In the table that follows, 8 crystals of four elements are listed together with their effective electron mass and band gap. These values were not measured but calculated, with PBE+D3 in PySCF. Relaxation of the crystal structures had been carried out earlier, with PBE. The mean atomic mass listed in the table followed from the formula alone, not from the calculations.

```json
[
  {"crystal": "Cs2InAuCl6", "structure": "Pmn2_1", "mean atomic mass (u)": 79.03, "electron mass (mₑ)": 0.650, "band gap (eV)": 0.928},
  {"crystal": "K2Si2Pb2O7", "structure": "P-3", "mean atomic mass (u)": 50.83, "electron mass (mₑ)": 0.565, "band gap (eV)": 2.942},
  {"crystal": "SrCaSn2O6", "structure": "Fm-3m", "mean atomic mass (u)": 46.11, "electron mass (mₑ)": 0.167, "band gap (eV)": 0.917},
  {"crystal": "Bi2Sb2Te3Se3", "structure": "Cm", "mean atomic mass (u)": 128.12, "electron mass (mₑ)": 0.143, "band gap (eV)": 0.633},
  {"crystal": "Zn4Te2SeS", "structure": "Pm", "mean atomic mass (u)": 78.47, "electron mass (mₑ)": 0.088, "band gap (eV)": 0.369},
  {"crystal": "Cd3HgSeS3", "structure": "Pm", "mean atomic mass (u)": 89.12, "electron mass (mₑ)": 0.062, "band gap (eV)": 0.451},
  {"crystal": "Cd4Te2SeS", "structure": "Pm", "mean atomic mass (u)": 101.98, "electron mass (mₑ)": 0.054, "band gap (eV)": 0.334},
  {"crystal": "Cd3HgSe2S2", "structure": "Pm", "mean atomic mass (u)": 94.99, "electron mass (mₑ)": 0.047, "band gap (eV)": 0.325}
]
```

Among the crystals of the table, Cs2InAuCl6 had the largest effective electron mass, at 0.650 mₑ, and Cd3HgSe2S2 the smallest, at 0.047 mₑ. Where the effective electron mass was larger, the band gap was mostly larger too. This did not hold for Cs2InAuCl6 and K2Si2Pb2O7. The effective electron mass of Cs2InAuCl6 was larger (0.650 mₑ against 0.565 mₑ), while its band gap was smaller (0.928 eV against 2.942 eV). The 5 crystals that contain selenium had a mean effective electron mass of 0.079 mₑ, the others one of 0.461 mₑ.